The table lists 10 films with (100) faces. For each, it gives the mean nearest-neighbour distance and surface energy. The values were calculated with PET-MAD-S 1.6 in UPET.

```json
[
  {"crystal": "TiO2(100)", "crystal structure": "P2_1/c", "film": "4.7 Å", "mean nearest-neighbour distance (Å)": 1.8244, "surface energy (J/m²)": 1.1},
  {"crystal": "Sn2SeS(100)", "crystal structure": "Pmn2_1", "film": "8.2 Å", "mean nearest-neighbour distance (Å)": 2.6050, "surface energy (J/m²)": 0.4},
  {"crystal": "NiGe(100)", "crystal structure": "Pnma", "film": "8.0 Å", "mean nearest-neighbour distance (Å)": 2.3464, "surface energy (J/m²)": 1.9},
  {"crystal": "HfPtGe2(100)", "crystal structure": "Pmn2_1", "film": "3.8 Å", "mean nearest-neighbour distance (Å)": 2.5500, "surface energy (J/m²)": 1.2},
  {"crystal": "TaPd8(100)", "crystal structure": "I4/mmm", "film": "4.1 Å", "mean nearest-neighbour distance (Å)": 2.6528, "surface energy (J/m²)": 1.9},
  {"crystal": "NbPSe(100)", "crystal structure": "Immm", "film": "3.4 Å", "mean nearest-neighbour distance (Å)": 2.4038, "surface energy (J/m²)": 0.9},
  {"crystal": "ZrPtSi2(100)", "crystal structure": "Pmn2_1", "film": "8.1 Å", "mean nearest-neighbour distance (Å)": 2.5208, "surface energy (J/m²)": 1.5},
  {"crystal": "TiSi(100)", "crystal structure": "Cmmm", "film": "16.3 Å", "mean nearest-neighbour distance (Å)": 2.6056, "surface energy (J/m²)": 1.7},
  {"crystal": "Na2LiTe3(100)", "crystal structure": "Cmcm", "film": "7.0 Å", "mean nearest-neighbour distance (Å)": 2.9843, "surface energy (J/m²)": 0.3},
  {"crystal": "GaPt2Sb(100)", "crystal structure": "Pmn2_1", "film": "7.6 Å", "mean nearest-neighbour distance (Å)": 2.5167, "surface energy (J/m²)": 1.1}
]
```

The mean nearest-neighbour distance was largest for Na2LiTe3(100) (2.9843 Å) and smallest for TiO2(100) (1.8244 Å). Knowing the surface energy did not help to predict the mean nearest-neighbour distance here. The two were not clearly related.